Defect formation energy, outward shift of the neighbours and maximum shift of a host atom for lead vacancies

For 13 lead vacancies, I calculated the defect formation energy, outward shift of the neighbours and maximum shift of a host atom with PET-OMat-S, using UPET 0.3.1. The values are collected below.

| crystal | crystal structure | defect | defect formation energy (eV) | mean outward shift of neighbours (Å) | max. shift of a host atom (Å) |
|---|---|---|---|---|---|
| Na2MgPb | P6_3/mmc | Pb vacancy, cell of 31 atoms | 1.8 | −0.042 | 0.05 |
| Ca3La3Pb2 | R-3m | Pb vacancy (site 2 of 2), cell of 31 atoms | 2.6 | 0.066 | 0.09 |
| Ta6GaPb | Pm-3 | Pb vacancy, cell of 31 atoms | 2.0 | −0.118 | 0.12 |
| Ta6SnPb | Pm-3 | Pb vacancy, cell of 31 atoms | 2.6 | −0.132 | 0.14 |
| Pb7Se2S5 | C2/m | Pb vacancy (site 2 of 4), cell of 27 atoms | 1.9 | 0.155 | 0.19 |
| Pb5SeS4 | C2/m | Pb vacancy (next to 4 S and 2 Se), cell of 29 atoms | 1.9 | 0.144 | 0.22 |
| SnPb2Se3 | P-3m1 | Pb vacancy, cell of 23 atoms | 1.4 | 0.178 | 0.25 |
| Au2Pb | cubic Laves | Pb vacancy, cell of 23 atoms | 0.6 | −0.060 | 0.26 |
| PbF2 | R-3m | Pb vacancy, −3% biaxial strain in the (111) plane, cell of 23 atoms | 5.2 | 0.388 | 0.41 |
| GaHg2PtPb2 | R-3m | Pb vacancy, cell of 23 atoms | 0.8 | −0.223 | 0.77 |
| SiGe2Pb | P3m1 | Pb vacancy (next to 4 Ge), cell of 31 atoms | 0.7 | −0.638 | 0.84 |
| GePb2 | I-4m2 | Pb vacancy (next to 4 Ge), cell of 29 atoms | 0.6 | −1.049 | 1.17 |
| GePb | zinc blende | Pb vacancy, cell of 31 atoms | 0.6 | −0.916 | 3.04 |

As a rule, though not without exceptions, a higher defect formation energy goes together with a smaller maximum shift of a host atom in this table. One departure from the trend: the Pb vacancy in PbF2 has a higher defect formation energy than the Pb vacancy in Na2MgPb (5.2 eV versus 1.8 eV), while its maximum shift of a host atom is larger (0.41 Å versus 0.05 Å). For the 3 crystals that contain germanium, the defect formation energy averages 0.6 eV. The remaining crystals average 2.1 eV.

For the defects, which are neutral, the energies are referenced to the pure elements as the source and sink of atoms.